### Density and volume per atom for a set of crystals that contain titanium

Listed below are 14 crystals that contain titanium with their density and volume per atom. The values were calculated in CP2K at the PBEsol level. The mean atomic mass in the table was not a result of the calculations but followed from the formula.

| crystal | mean atomic mass (u) | density (g/cm³) | volume per atom (Å³) |
|---|---|---|---|
| TiSi4C5 (R3m) | 22 | 3.4 | 10.89 |
| TiVN2 (Pmm2) | 32 | 5.9 | 8.97 |
| Ti3AlC2 (P6_3/mmc) | 32 | 4.3 | 12.47 |
| NaLaTi2O6 (P4/mmm) | 35 | 5.1 | 11.62 |
| Ti3TaO8 (Pmmm) | 38 | 5.8 | 10.72 |
| Sr2TiSnO6 (I4/m) | 44 | 5.7 | 12.81 |
| Ti2AlGa (Cmmm) | 48 | 5.1 | 15.53 |
| Zr3TiS8 (Amm2) | 48 | 4.1 | 19.45 |
| TiSnS4 (P-4m2) | 49 | 4.0 | 20.18 |
| TiAlCo4 (F-43m) | 52 | 7.5 | 11.49 |
| Ti4Ni3PtSi4 (Pm) | 56 | 7.0 | 13.33 |
| ZrTi2TaSi4 (Pm) | 60 | 6.5 | 15.40 |
| TiFe2Sn (Heusler) | 70 | 8.5 | 13.57 |
| TiTaW2 (P4mm) | 149 | 15.3 | 16.19 |

Crystals with a higher mean atomic mass mostly had a higher density as well. The tendency did not hold for TiSnS4 and TiVN2. TiSnS4 had a mean atomic mass of 49 u and a density of 4.0 g/cm³, while TiVN2 had 32 u and 5.9 g/cm³, so the higher mean atomic mass came with the lower density. Compared with TiVN2, TiSnS4 had heavier atoms but a larger volume per atom (20.18 Å³ against 8.97 Å³), and this made it the less dense of the two. The density ranged from 3.4 g/cm³ for TiSi4C5 to 15.3 g/cm³ for TiTaW2. Averaged over the 3 crystals that contain tantalum, the density was 9.2 g/cm³. For the rest it was 5.5 g/cm³.